Using CP2K with PBEsol, I calculated the bulk modulus, maximum zone-centre phonon frequency without LO shift and Debye temperature of 14 crystals of four elements, and these are the values. Calculations of this kind leave open whether all of these crystals can be made. Some have only been proposed on paper.

| crystal | bulk modulus (GPa) | max. phonon at Γ, no LO shift (cm⁻¹) | elastic Debye temperature (K) |
|---|---|---|---|
| TaCoIrRu (Pmmm) | 312.71 | 216.64 | 441.8 |
| TaPbNO2 (P4/mmm) | 211.84 | 564.31 | 459.4 |
| KLaTi2O6 (Fm-3m) | 193.86 | 847.48 | 685.0 |
| KLaHf2O6 (P4/mmm) | 179.93 | 770.78 | 501.2 |
| MgAlInO4 (R3m) | 159.76 | 701.61 | 552.8 |
| Ba2ZrSnO6 (P4/mmm) | 147.01 | 741.34 | 514.4 |
| Al2GaInS6 (P-3m1) | 85.25 | 482.77 | 361.3 |
| Zn4TeSeS2 (P3m1) | 64.78 | 327.00 | 281.4 |
| AlCd2AgSe4 (I-42m) | 55.39 | 337.40 | 200.4 |
| AlIn2SbAs2 (Imm2) | 52.70 | 325.38 | 247.2 |
| LiAlCd2Se4 (I-42m) | 43.59 | 347.26 | 211.2 |
| GePbTeS (R3m) | 42.13 | 183.33 | 211.4 |
| SiGeSe2S2 (C2) | 22.65 | 508.86 | 232.4 |
| CsKIBr (P4mm) | 9.85 | 92.77 | 109.8 |

As a tendency, I see a higher Debye temperature in the crystals whose maximum zone-centre phonon frequency without LO shift is higher. This does not hold for LiAlCd2Se4 and TaCoIrRu. With 347.26 cm⁻¹ against 216.64 cm⁻¹, LiAlCd2Se4 has the higher maximum zone-centre phonon frequency without LO shift, yet its Debye temperature is lower: 211.2 K against 441.8 K. The highest maximum zone-centre phonon frequency without LO shift I found is that of KLaTi2O6 (847.48 cm⁻¹). The lowest maximum zone-centre phonon frequency without LO shift is that of CsKIBr (92.77 cm⁻¹).